The calculations covered 7 films that contain silicon. They were done in VASP with PBEsol. The table records the mean nearest-neighbour distance and minimum direct gap for each.

| crystal | crystal structure | film | mean nearest-neighbour distance (Å) | minimum direct gap (eV) |
|---|---|---|---|---|
| SiO2(100) | rutile | 8.4 Å | 1.74 | 4.675 |
| Mg2SiO4(010) | Pbam | 8.8 Å | 1.84 | 3.622 |
| Al2SiGeO7(010) | Cm | 11.8 Å | 1.72 | 3.009 |
| Si2GeSnC2(010) | Cm | 3.4 Å | 1.93 | 1.484 |
| TiSiO4(010) | Cmmm | 12.6 Å | 1.81 | 1.049 |
| Zn2Si2Sb2AsP(11-20) | – | 8 Å, P at the surface | 2.36 | 0.628 |
| CeFeSi(100) | P4/nmm | 4.0 Å | 2.18 | 0.191 |

A larger minimum direct gap generally went with a smaller mean nearest-neighbour distance. This was a tendency, not a strict rule. Compare SiO2(100) with Al2SiGeO7(010). The minimum direct gap of SiO2(100) was 4.675 eV, that of Al2SiGeO7(010) was 3.009 eV. The mean nearest-neighbour distance came to 1.74 Å and 1.72 Å. So the mean nearest-neighbour distance of SiO2(100) was larger, against the tendency.